Debye temperature, minimum optical phonon frequency and lattice parameter a of crystals of space group P2

All values below are calculated results, not measurements: Debye temperature, minimum optical phonon frequency and lattice parameter a of 10 crystals of space group P2, obtained with SevenNet-l3i5 using SevenNet 0.13.0.

| crystal | elastic Debye temperature (K) | min. optical phonon at Γ (cm⁻¹) | a (Å) |
|---|---|---|---|
| CrCo2WO8 | 515.7 | 118.64 | 4.455 |
| TiTaWSi6 | 400.4 | 94.56 | 4.728 |
| LuTa2AlO8 | 418.5 | 94.26 | 4.767 |
| ZnCdW2O8 | 308.3 | 74.28 | 4.911 |
| LuScTa2O8 | 408.1 | 97.78 | 4.922 |
| Li6BiAsO8 | 489.9 | 101.59 | 5.159 |
| LaLuTa2O8 | 307.7 | 39.40 | 5.201 |
| HfSi2GeO8 | 571.9 | 124.45 | 5.227 |
| HfNbSi2O8 | 451.8 | 87.47 | 5.266 |
| ZnCd5SeS5 | 211.2 | 43.82 | 5.902 |

There is a positive tendency between Debye temperature and minimum optical phonon frequency. Where the Debye temperature is higher, the minimum optical phonon frequency is mostly higher too. Compare HfNbSi2O8 with TiTaWSi6: Debye temperature 451.8 K against 400.4 K, so HfNbSi2O8 has the higher Debye temperature. Its minimum optical phonon frequency, 87.47 cm⁻¹, is still lower than the 94.56 cm⁻¹ of TiTaWSi6. Caveat: the calculations say nothing about synthesis. Some of these crystals exist only on paper.